### Computed maximum shift of a host atom, defect formation energy, gap between filled and empty levels and outward shift of the neighbours for a set of point defects in crystals that contain aluminium

The 10 point defects in crystals that contain aluminium below are listed with their maximum shift of a host atom, defect formation energy, gap between filled and empty levels and outward shift of the neighbours, computed by PBE in VASP 6.6.1.

```
crystal     crystal structure                                                      defect  max. shift of a host atom (Å)  defect formation energy (eV)  gap between filled and empty levels (eV)  mean outward shift of neighbours (Å)
Sc2AlGaO6                  R3           Al-on-Sc antisite (site 1 of 2), cell of 40 atoms                          0.157                           1.6                                     4.216                                -0.121
Sc3AlInN5                 R3m           Al-on-Sc antisite (site 3 of 3), cell of 30 atoms                          0.120                           2.1                                     1.188                                -0.087
AlIn2As3                I-4m2                         As-on-In antisite, cell of 30 atoms                          0.031                           1.5                                     0.516                                -0.018
GaAlN2                   P3m1           Ga-on-Al antisite (site 1 of 3), cell of 48 atoms                          0.063                           1.9                                     2.427                                 0.051
Al3GaIn2N6                 Cm           Ga-on-Al antisite (site 3 of 3), cell of 36 atoms                          0.067                           1.8                                     1.464                                 0.056
Al4SbAsP2                 R3m  P-on-Al antisite (next to 1 As and 3 Sb), cell of 32 atoms                          0.139                           1.5                                     0.024                                 0.074
AlGaInAs3                P3m1                         In-on-Ga antisite, cell of 24 atoms                          0.145                           0.2                                     0.151                                 0.119
Al3Ga3P5N                  Cm    P-on-Ga antisite (next to 2 N and 2 P), cell of 36 atoms                          0.435                           1.5                                     0.612                                 0.162
AlGa4InSb6               P3m1           Sb-on-Ga antisite (site 4 of 4), cell of 36 atoms                          0.257                           1.5                                     0.000                                 0.250
Al3GaSb4                   Cm           Sb-on-Al antisite (site 3 of 3), cell of 32 atoms                          0.283                           1.7                                     0.000                                 0.260
```

Crystals with a larger gap between filled and empty levels tend to have a smaller outward shift of the neighbours. Counter to this, the Ga-on-Al antisite in GaAlN2 combines a larger gap between filled and empty levels than the Al-on-Sc antisite in Sc3AlInN5 (2.427 eV against 1.188 eV) with a larger outward shift of the neighbours (0.051 Å against -0.087 Å). Crystals that contain antimony (3 in the table) average 0.195 Å in outward shift of the neighbours, against 0.023 Å for the others. The defect energies given are for neutral defects, with atoms exchanged with the pure elements.